Lattice parameter c and volume per atom of crystals of space group I4/mcm that contain boron

For 7 crystals of space group I4/mcm that contain boron, the lattice parameter c and volume per atom were calculated with LDA in VASP. The results are listed in the table below.

| crystal | c (Å) | volume per atom (Å³) |
|---|---|---|
| W2B | 4.738 | 12.009 |
| Mo2B | 4.716 | 11.799 |
| Re2B | 4.541 | 11.348 |
| Ni2B | 4.176 | 8.281 |
| Co2B | 4.112 | 8.126 |
| Fe2B | 4.043 | 8.233 |
| Mn2B | 4.030 | 8.316 |

W2B has the largest lattice parameter c in the table (4.738 Å). The smallest lattice parameter c is found for Mn2B (4.030 Å). Sorted by lattice parameter c, the crystals fall roughly into the same order by volume per atom. A larger lattice parameter c usually comes with a larger volume per atom. The tendency does not hold for Co2B and Mn2B. The lattice parameter c of Co2B, 4.112 Å, is larger than that of Mn2B, 4.030 Å, but its volume per atom, 8.126 Å³, is smaller than the 8.316 Å³ of Mn2B.